## Ionisation energy and band gap of films that contain arsenic

We calculate the ionisation energy and band gap of 9 films that contain arsenic with PBE0@PBE, using GPAW, and collect the results in the table below. A relaxation with r2SCAN provides the crystal structures for these calculations.

\begin{tabular}{lrrrr}
\hline
crystal & crystal structure & film & ionisation energy (eV) & band gap (eV) \\
\hline
Ga3As2P(100) & I-4m2 & 4.0 Å & 6.0 & 3.077 \\
Al4SbAs2P(11-20) & P3m1 & 6.1 Å & 5.9 & 2.022 \\
Al4As3P(010) & Cm & 4.0 Å & 6.6 & 3.519 \\
Al2GaSb2As(010) & Imm2 & 19.1 Å & 5.5 & 1.765 \\
Al3SbAs2(110) & – & 12 Å, Sb at the surface & 5.5 & 1.706 \\
Ga3AlAs4(11-20) & P3m1 & 4.0 Å & 6.4 & 3.273 \\
GaAs(11-20) & wurtzite & 10.2 Å & 5.8 & 2.544 \\
AlIn2AsP2(010) & Cm & 6.2 Å & 6.1 & 1.954 \\
AlGaInAs3(010) & Imm2 & 4.1 Å & 6.0 & 2.817 \\
\hline
\end{tabular}

As a rule, where the ionisation energy is higher, the band gap is larger too. Compare AlIn2AsP2(010) with GaAs(11-20): AlIn2AsP2(010) has the higher ionisation energy, 6.1 eV against 5.8 eV, while its band gap of 1.954 eV is smaller than the 2.544 eV of GaAs(11-20). On average, the ionisation energy comes to 5.6 eV for the 3 crystals that contain antimony and to 6.2 eV for the rest.